The table below lists the minimum direct gap, ionisation energy and electron affinity of 12 films that contain barium. All values were calculated with PBEsol in CP2K 2026.2. The atomic positions and cell shapes come from an earlier relaxation with r2SCAN.

```
crystal,crystal structure,film,minimum direct gap (eV),ionisation energy (eV),electron affinity (eV)
BaSrO2(11-20),P-6m2,3.6 Å,1.36,1.984,0.843
Ba2Li2CS(11-20),P-6m2,8.3 Å,0.19,2.256,2.067
BaSrCa2Sb2O(100),I4mm,9.6 Å,0.50,2.527,2.026
BaCdSbF(100),P4/nmm,9.1 Å,0.78,3.096,2.327
BaAgAs(11-20),P6_3/mmc,9.1 Å,0.42,3.377,2.960
BaCdAsF(100),P4/nmm,8.8 Å,0.90,3.487,2.592
BaCuO2(001),Cmcm,8.0 Å,0.73,3.648,2.915
BaO2(001),I4/mmm,6.8 Å,2.34,4.394,2.073
BaMo3Te3(0001),P6_3/m,4.6 Å,0.89,4.673,3.823
BaTeO3(001),P2_1/m,6.8 Å,3.75,5.049,1.410
BaClF(100),P4/nmm,6.5 Å,4.62,5.753,1.139
BaMgC2O6(11-20),R-3m,10.1 Å,3.84,6.639,2.845
```

There is a tendency in the table: where the ionisation energy is higher, the minimum direct gap is usually larger as well. It is a tendency, not a strict law, so some crystals may not follow it. We can see an exception when we compare BaAgAs(11-20) with BaSrO2(11-20). BaAgAs(11-20) has the higher ionisation energy (3.377 eV against 1.984 eV), and yet its minimum direct gap of 0.42 eV is smaller than the 1.36 eV of BaSrO2(11-20). The ionisation energy spans a range from 1.984 eV for BaSrO2(11-20) up to 6.639 eV for BaMgC2O6(11-20). These are the lowest and highest values in the table.